We ran PBEsol calculations in SIESTA 5.4.2 for 7 films that contain platinum. The table shows the resulting surface energy, work function and mean nearest-neighbour distance.

| crystal | crystal structure | film | surface energy (J/m²) | work function (eV) | mean nearest-neighbour distance (Å) |
|---|---|---|---|---|---|
| PtBi(10-10) | NiAs type | 15.1 Å | 0.9 | 4.054 | 2.7875 |
| BaPt(11-20) | NiAs type | 7.5 Å | 1.0 | 1.828 | 2.8632 |
| PtTeSe(11-20) | P3m1 | 9.8 Å | 1.0 | 4.825 | 2.5283 |
| PtSi(010) | Pnma | 3.6 Å | 1.5 | 5.060 | 2.4428 |
| NiPtGe2(010) | Pmc2_1 | 6.1 Å | 2.0 | 4.639 | 2.4047 |
| Pd2Pt(001) | I4/mmm | 5.9 Å | 2.0 | 5.106 | 2.7225 |
| Ni2Pt(010) | P2_1/m | 4.0 Å | 2.9 | 4.527 | 2.4115 |

- Compare the mean nearest-neighbour distance and surface energy columns. Mostly, where the mean nearest-neighbour distance is larger, the surface energy is lower.
- Take Pd2Pt(001) and PtSi(010). The mean nearest-neighbour distance of Pd2Pt(001) is larger (2.7225 Å vs. 2.4428 Å), but its surface energy is higher (2.0 J/m² vs. 1.5 J/m²). This goes against the trend.
- BaPt(11-20) has the largest mean nearest-neighbour distance in the table, with 2.8632 Å. NiPtGe2(010) has the smallest mean nearest-neighbour distance, with 2.4047 Å.
- Compare NiPtGe2(010) and Ni2Pt(010). The mean nearest-neighbour distance is nearly equal (2.4047 Å and 2.4115 Å). The surface energy, however, is 2.0 J/m² and 2.9 J/m².